# Crystals of space group Ima2 that contain carbon and their band gaps

Here we collect the band gaps of 6 crystals of space group Ima2 that contain carbon. The values come from calculations with PBEsol, run in Quantum ESPRESSO 7.5. Unlike the other columns, the mean atomic mass is not computed. It is fixed by the formula. Band gaps from PBEsol are typically below the measured values.

| crystal | mean atomic mass (u) | band gap (eV) |
|---|---|---|
| CO2 | 14.7 | 7.067 |
| Na3AlSeC | 31.2 | 0.511 |
| SnCN2 | 39.7 | 0.000 |
| Se2C | 56.7 | 1.117 |
| GePbB2C | 62.7 | 0.000 |
| ZrWC | 95.7 | 0.000 |

The mean atomic mass tends to fall as the band gap rises. When the band gap is larger, the mean atomic mass is mostly lower. Se2C and Na3AlSeC go against this trend. Se2C has the larger band gap of the two, 1.117 eV against 0.511 eV. Yet its mean atomic mass is higher: 56.7 u against 31.2 u.